For 7 crystals that contain hafnium, the table gives the effective electron mass and band gap as calculated with rev-vdW-DF2 in CP2K 2026.2. All crystal structures had been relaxed with another method, PBEsol, before these runs. The mean atomic mass column is derived from the formula, not computed.

```
crystal             mean atomic mass (u)  electron mass (mₑ)  band gap (eV)
ZrHfO4 (P2_1/m)                    55.62               1.448            4.5
ZrHf2TiO8 (C222)                   52.01               0.866            3.0
HfTiO4 (C2/m)                      48.39               0.832            2.8
HfGeO4 (I4_1/a)                    52.52               0.727            4.3
HfSiC2 (P3m1)                      57.65               0.582            0.6
CaHfAl2O6 (P4/mmm)                 36.85               0.562            2.3
HfSnO4 (P2_1/m)                    60.20               0.419            2.7
```

At 4.5 eV, the band gap of ZrHfO4 is the largest in the table. At 0.6 eV, that of HfSiC2 is the smallest. A larger effective electron mass tends to go with a larger band gap. Not all crystals follow this. HfSiC2 has a larger effective electron mass than HfSnO4 (0.582 mₑ against 0.419 mₑ) but a smaller band gap (0.6 eV against 2.7 eV).